# Density, elastic constant C44 and shear modulus across crystals with the bcc structure

The table below lists the density, elastic constant C44 and shear modulus of 6 crystals with the bcc structure. All values were calculated with optB88-vdW in CP2K.

```
crystal  density (g/cm³)  C44 (GPa)  shear modulus (GPa)
K                  0.899        2.6                    1
Nb                 8.440        5.9                   17
Li                 0.570       11.7                    5
Ta                16.536       72.8                   65
Mo                10.076       97.1                  115
W                 18.994      141.1                  147
```

Crystals with a higher shear modulus tend to have a higher density as well. The tendency does not hold for Li and K. Of the two, Li has the higher shear modulus, at 5 GPa compared with 1 GPa. Its density, however, is lower: 0.570 g/cm³ compared with 0.899 g/cm³. The density ranges from 0.570 g/cm³ for Li to 18.994 g/cm³ for W.